Below are the density, Debye temperature, Poisson's ratio and longitudinal speed of sound of 8 crystals of space group Cc that contain oxygen. They were calculated with SevenNet-l3i5. The program was SevenNet.

| crystal | density (g/cm³) | elastic Debye temperature (K) | Poisson's ratio | longitudinal speed of sound (km/s) |
|---|---|---|---|---|
| HfWO5 | 8.237 | 361 | 0.2683 | 4.519 |
| HfSiN2O | 5.427 | 407 | 0.3482 | 6.255 |
| NbAsO5 | 4.656 | 438 | 0.1244 | 4.777 |
| ZrSiN2O | 3.444 | 480 | 0.3560 | 7.593 |
| NbSbO5 | 5.660 | 493 | 0.2531 | 5.989 |
| LaScBe2O5 | 4.556 | 497 | 0.2647 | 5.980 |
| TiSiN2O | 2.763 | 539 | 0.3370 | 7.912 |
| SiCO4 | 2.618 | 622 | 0.1104 | 6.412 |

Crystals with a higher density mostly have a lower Debye temperature. NbSbO5 and NbAsO5 form an exception. NbSbO5 has the higher density of the two, with 5.660 g/cm³ against 4.656 g/cm³. Its Debye temperature, however, is higher, with 493 K against 438 K.